Results for crystals that contain carbon: c-axis phonon-limited resistivity at 300 K, maximum zone-centre phonon frequency without LO shift, minimum optical phonon frequency and electron–phonon coupling constant

The following table holds c-axis phonon-limited resistivity at 300 K, maximum zone-centre phonon frequency without LO shift, minimum optical phonon frequency and electron–phonon coupling constant of 12 crystals that contain carbon, as computed with r2SCAN in the unnamed plane-wave code.

```
crystal   structure  c-axis phonon-limited resistivity at 300 K (μΩ cm)  max. phonon at Γ, no LO shift (cm⁻¹)  min. optical phonon at Γ (cm⁻¹)  electron–phonon coupling λ
TaSiC2         R-3m                                                  18                                   751                           152.10                       0.607
VWC2          P-6m2                                                 161                                   734                           190.04                       1.084
TaSiC2       P6_3mc                                                  24                                   722                            71.03                       0.619
TaNbC2        P-4m2                                                  18                                   721                           139.61                       0.542
NbW2CN2       P-6m2                                                  20                                   695                           140.44                       0.417
Hf2TiC3       P-3m1                                                  13                                   690                           120.46                       0.211
TiVMoC2         R3m                                                  19                                   683                           151.86                       0.345
TaNbCN         P3m1                                                  62                                   676                           102.56                       0.823
HfTi2C2N      P-3m1                                                  17                                   674                           158.90                       0.380
TiNbC2        P-3m1                                                  54                                   662                            92.44                       0.988
HfTa2C3       P-3m1                                                  21                                   656                           101.20                       0.660
HfTiC2       P4/mmm                                                  17                                   651                           220.13                       0.243
```

Among these crystals, VWC2 shows the largest electron–phonon coupling constant (1.084), while Hf2TiC3 shows the smallest (0.211). The electron–phonon coupling constant and the c-axis phonon-limited resistivity at 300 K tend to rise together here: a larger electron–phonon coupling constant usually comes with a higher c-axis phonon-limited resistivity at 300 K.

Compare TaSiC2 (R-3m) with NbW2CN2: the electron–phonon coupling constant of TaSiC2 (R-3m) is larger (0.607 against 0.417), and still its c-axis phonon-limited resistivity at 300 K is lower, at 18 μΩ cm against 20 μΩ cm. The 4 crystals that contain hafnium have a mean electron–phonon coupling constant of 0.373. The others average 0.678.